### Table of effective hole mass, formation energy, band gap and density for crystals of space group P1

This table holds calculated effective hole mass, formation energy, band gap and density for 8 crystals of space group P1. The method was PBEsol, run in VASP 6.6.1. Measured band gaps are usually larger than those from PBEsol.

\begin{tabular}{lrrrr}
\hline
crystal & hole mass (mₑ) & formation energy (eV/atom) & band gap (eV) & density (g/cm³) \\
\hline
BaPb2As2O8 & 1.61 & -1.700 & 3.170 & 6.95 \\
La3Y3TaNbO14 & 1.88 & -3.483 & 3.156 & 6.50 \\
Cd4Si3GeAs4P4 & 0.16 & -0.124 & 0.895 & 4.73 \\
Y2Sc4AlGaN8 & 0.50 & -1.601 & 0.437 & 5.09 \\
Al2Ga4As5P & 0.19 & -0.358 & 1.027 & 4.58 \\
B3P2C6N & 0.37 & 0.141 & 1.460 & 3.37 \\
HfSiSnO6 & 3.76 & -2.559 & 3.195 & 5.01 \\
Mg3Zn2Cd5Se4S6 & 0.65 & -0.834 & 1.231 & 4.38 \\
\hline
\end{tabular}

- In effective hole mass, HfSiSnO6 leads the table with 3.76 mₑ. Cd4Si3GeAs4P4 comes last with 0.16 mₑ.
- The formation energy tends to fall as the effective hole mass rises. It is mostly lower where the effective hole mass is larger.
- B3P2C6N is an exception. Its effective hole mass is larger than that of Cd4Si3GeAs4P4, 0.37 mₑ against 0.16 mₑ. Yet its formation energy is higher, 0.141 eV/atom against -0.124 eV/atom.
- Of the crystals listed, 3 contain oxygen. Their effective hole mass averages 2.42 mₑ, against 0.37 mₑ for the others.